The table below lists the electron affinity, surface energy and band gap of 14 films that contain arsenic. All values were calculated with PBEsol in GPAW 26.7.0.

| crystal | crystal structure | film | electron affinity (eV) | surface energy (J/m²) | band gap (eV) |
|---|---|---|---|---|---|
| KMgAs(11-20) | P6_3mc | 8.9 Å | 2.041 | 0.336 | 0.65 |
| Al5AsP4(100) | Imm2 | 3.9 Å | 3.831 | 0.781 | 2.14 |
| GaIn3Sb2As2(010) | Cm | 8.8 Å | 3.955 | 0.487 | 0.79 |
| Al2AsP(11-20) | P3m1 | 11.8 Å | 3.985 | 0.792 | 1.54 |
| GaAlAs2(110) | Pmn2_1 | 10.8 Å | 3.997 | 1.052 | 0.95 |
| Ga5SbAs4(010) | Cm | 8.1 Å | 4.043 | 0.625 | 0.85 |
| AlGa4As5(100) | I-4 | 9.0 Å | 4.084 | 0.972 | 0.79 |
| In3As2P(010) | Imm2 | 12.8 Å | 4.198 | 0.555 | 0.73 |
| LiAsSe2(010) | Cc | 10.8 Å | 4.452 | 0.181 | 0.76 |
| GaInAsN(11-20) | P3m1 | 7.5 Å | 4.472 | 0.615 | 0.60 |
| AsP(11-20) | R3m | 5.4 Å | 4.751 | 0.663 | 0.25 |
| AlIn2AsP2(11-20) | P3m1 | 6.1 Å | 4.799 | 0.721 | 0.51 |
| BAs(110) | zinc blende | 13.5 Å | 4.868 | 1.701 | 0.24 |
| AlAs(110) | zinc blende | 6.0 Å | 5.149 | 0.864 | 0.23 |

Of all crystals in the table, Al5AsP4(100) has the largest band gap, at 2.14 eV, and AlAs(110) the smallest, at 0.23 eV. The electron affinity and the band gap move mostly in opposite directions: a larger electron affinity usually goes with a smaller band gap. The electron affinity of Ga5SbAs4(010) is larger than that of KMgAs(11-20), 4.043 eV compared with 2.041 eV, and still its band gap is larger: 0.85 eV for Ga5SbAs4(010), 0.65 eV for KMgAs(11-20).